# Computed maximum zone-centre phonon frequency without LO shift, minimum optical phonon frequency, volume per atom and formation energy for a set of crystals of space group R-3m

The following table gathers calculated values of the maximum zone-centre phonon frequency without LO shift, minimum optical phonon frequency, volume per atom and formation energy for 12 crystals of space group R-3m. All of them come from PET-MAD-S 1.6 calculations carried out in UPET 0.3.1.

| crystal | max. phonon at Γ, no LO shift (cm⁻¹) | min. optical phonon at Γ (cm⁻¹) | volume per atom (Å³) | formation energy (eV/atom) |
|---|---|---|---|---|
| SrMgI4 | 272.45 | -146.01 | 39.01 | -1.510 |
| Ga4Br7 | 283.99 | -32.41 | 32.26 | -0.866 |
| K4TaInCl12 | 373.33 | -56.15 | 28.88 | -1.879 |
| Mg4AlSb | 316.84 | 78.48 | 24.97 | -0.168 |
| Zn2AsI | 145.74 | -49.40 | 22.32 | -0.223 |
| TaMoSi2 | 368.76 | 70.83 | 16.16 | 0.112 |
| ZrHfC2 | 667.12 | 137.69 | 12.83 | -1.089 |
| ZrNb4C2N3 | 602.79 | 85.33 | 11.36 | -1.049 |
| Sc2Nb2CN3 | 675.66 | 123.48 | 11.32 | -1.338 |
| Ta4Nb3C7 | 607.85 | 62.19 | 11.20 | -0.724 |
| Na3Li2F5 | 564.23 | 83.42 | 10.50 | -3.019 |
| Si2CN | 675.51 | 116.98 | 8.66 | 0.304 |

As a rule, crystals with a higher maximum zone-centre phonon frequency without LO shift tend to have a smaller volume per atom, though the tendency is not strict. Compare ZrHfC2 with Na3Li2F5. Although ZrHfC2 has the higher maximum zone-centre phonon frequency without LO shift (667.12 cm⁻¹ versus 564.23 cm⁻¹), its volume per atom of 12.83 Å³ is larger than that of Na3Li2F5, which is 10.50 Å³. In this set, no crystal exceeds SrMgI4 in volume per atom (39.01 Å³), and none falls below Si2CN (8.66 Å³). If we separate out the 5 crystals that contain carbon, their mean volume per atom comes to 11.07 Å³, while the rest average 24.87 Å³. Compare K4TaInCl12 and TaMoSi2: the maximum zone-centre phonon frequency without LO shift is 373.33 cm⁻¹ and 368.76 cm⁻¹, nearly identical, whereas the volume per atom is 28.88 Å³ and 16.16 Å³.

Readers new to such tables should know that negative entries stand for imaginary frequencies. An imaginary frequency means the structure is not stable in the form given.